# Results for crystals of space group I-4m2: mean nearest-neighbour distance and effective electron mass

I calculated the mean nearest-neighbour distance and effective electron mass of 11 crystals of space group I-4m2 with LDA, using Quantum ESPRESSO, and the values are collected below. The mean atomic mass requires no calculation beyond the formula itself.

```
crystal    mean atomic mass (u)  mean nearest-neighbour distance (Å)  electron mass (mₑ)
Al3Sb2P                   59.24                                 2.52               0.191
ZrGeO4                    37.98                                 1.92               0.602
B3AsP2                    28.22                                 1.97               0.328
AlIn2As2P                 72.91                                 2.49               0.048
Al2InP3                   43.62                                 2.38               0.326
AlGa2As3                  65.20                                 2.43               0.056
Hf2SiSnO8                 52.65                                 1.83               0.569
Ga2InP3                   57.86                                 2.37               0.108
LiLaSb2O7                 45.58                                 2.02               0.243
AlB2As3                   45.56                                 2.15               0.331
Al2GaN3                   27.62                                 1.89               0.381
```

Crystals with a larger effective electron mass mostly have a smaller mean nearest-neighbour distance. Compared with AlGa2As3, Al3Sb2P has a larger effective electron mass (0.191 mₑ against 0.056 mₑ) and still a mean nearest-neighbour distance that is larger (2.52 Å against 2.43 Å).